**Results for crystals of two elements: minimum direct gaps**

Using ABINIT, G0W0@PBE calculations were carried out for 10 crystals of two elements. The table holds their calculated minimum direct gaps. The crystal structures had been relaxed with PBE before these calculations. No calculation was needed for the mean atomic mass, which followed from the formula.

```
crystal    structure  mean atomic mass (u)  minimum direct gap (eV)
Sb2O3          P-3m1                 58.30                      1.0
InP         wurtzite                 72.90                      1.1
PbTe       rock salt                167.40                      1.1
HgTe          P3_121                164.09                      1.2
Li3N          P6/mmm                  8.71                      1.9
BAs      zinc blende                 42.87                      4.1
BP       zinc blende                 20.89                      4.3
LiH        rock salt                  3.97                      4.8
KCl      zinc blende                 37.27                      8.0
BN       zinc blende                 12.41                     11.0
```

Crystals with a higher mean atomic mass mostly had a smaller minimum direct gap. KCl and Li3N went against this tendency. KCl had the higher mean atomic mass (37.27 u against 8.71 u), yet its minimum direct gap (8.0 eV) was larger than that of Li3N (1.9 eV). The mean minimum direct gap was 6.5 eV for the 3 crystals that contain boron and 2.7 eV for all other entries. The largest minimum direct gap in the table belonged to BN (11.0 eV), the smallest to Sb2O3 (1.0 eV). Down one group of the periodic table, the minimum direct gap fell steadily: BN 11.0 eV, BP 4.3 eV, BAs 4.1 eV.